For 10 crystals of three elements, the Poisson's ratio, shear modulus and transverse speed of sound were calculated with SevenNet-0+D3(BJ) using SevenNet, and the results are collected below. The mean atomic mass is taken from the formulas. It is not an output of the calculations.

| crystal | structure | mean atomic mass (u) | Poisson's ratio | shear modulus (GPa) | transverse speed of sound (km/s) |
|---|---|---|---|---|---|
| TiSiO4 | P2 | 23.32 | 0.0815 | 18.4 | 2.737 |
| RbBF4 | Cmcm | 28.71 | 0.3762 | 4.2 | 1.256 |
| YAlO3 | cubic perovskite | 32.78 | 0.2629 | 115.0 | 4.610 |
| NaNbO3 | R3c | 32.78 | 0.3256 | 43.9 | 3.141 |
| MgNb2O6 | P2_12_12 | 34.01 | 0.3321 | 52.1 | 3.264 |
| HfGeO4 | Cmmm | 52.52 | 0.2855 | 107.6 | 3.691 |
| LuSbO4 | P2_12_12 | 60.12 | 0.3288 | 61.5 | 2.772 |
| LuTaO4 | P2_1 | 69.99 | 0.2912 | 86.1 | 2.924 |
| ScNbAs2 | P-6m2 | 71.93 | 0.3735 | 31.7 | 2.220 |
| In2Pb2O5 | Ima2 | 80.45 | 0.3254 | 29.1 | 1.887 |

Of all entries, YAlO3 has the highest transverse speed of sound, at 4.610 km/s, and RbBF4 the lowest transverse speed of sound, at 1.256 km/s. A higher shear modulus mostly goes with a higher transverse speed of sound, though not in every case. Compared with NaNbO3, LuSbO4 has a higher shear modulus (61.5 GPa versus 43.9 GPa) and yet a lower transverse speed of sound (2.772 km/s versus 3.141 km/s).